## Crystals that contain tungsten and their calculated mean nearest-neighbour distance and density

The following table gives calculated values of mean nearest-neighbour distance and density for 10 crystals that contain tungsten. The calculations were carried out in SIESTA at the PW91 level. The column giving the mean atomic mass is determined by the formula of each crystal rather than by the calculations.

| crystal | structure | mean atomic mass (u) | mean nearest-neighbour distance (Å) | density (g/cm³) |
|---|---|---|---|---|
| TiAlW | Fmm2 | 86.23 | 2.705 | 8.83 |
| VW | CsCl type | 117.39 | 2.675 | 13.23 |
| Nb3WO8 | Pmmm | 49.21 | 2.022 | 6.91 |
| NbW | CsCl type | 138.37 | 2.810 | 13.45 |
| V3WO8 | Pmmm | 38.72 | 1.943 | 6.16 |
| WMoO6 | P4mm | 46.97 | 1.830 | 5.40 |
| TiWSi4 | F222 | 57.34 | 2.521 | 6.79 |
| ReW3 | P2/m | 184.43 | 2.734 | 19.25 |
| WSiC2 | P3m1 | 58.99 | 1.957 | 8.25 |
| W3Mo | R-3m | 161.87 | 2.754 | 16.67 |

The mean nearest-neighbour distance spans a range from 1.830 Å for WMoO6 up to 2.810 Å for NbW. The mean atomic mass and the mean nearest-neighbour distance broadly rise together: crystals whose mean atomic mass is higher usually also have a larger mean nearest-neighbour distance. Not all crystals follow the trend, as ReW3 and NbW show. The mean atomic mass is higher for ReW3 (184.43 u versus 138.37 u), but the mean nearest-neighbour distance of ReW3, 2.734 Å, is smaller than that of NbW, 2.810 Å.